Here are 6 crystals of space group P3m1 with their elastic constant C33 and band gap, all calculated with PBEsol in GPAW.

| crystal | C33 (GPa) | band gap (eV) |
|---|---|---|
| Si3SnC4 | 473.75 | 0.99 |
| YScAlN3 | 428.30 | 0.25 |
| AlBSbP | 225.71 | 0.60 |
| Si5Sn | 168.06 | 0.00 |
| Al3SbP2 | 143.08 | 0.20 |
| Ga2SbAs | 129.67 | 0.00 |

The elastic constant C33 and the band gap mostly go together. A higher elastic constant C33 usually comes with a larger band gap. Against this tendency, YScAlN3 has a higher elastic constant C33 than AlBSbP (428.30 GPa against 225.71 GPa) and yet a smaller band gap (0.25 eV against 0.60 eV).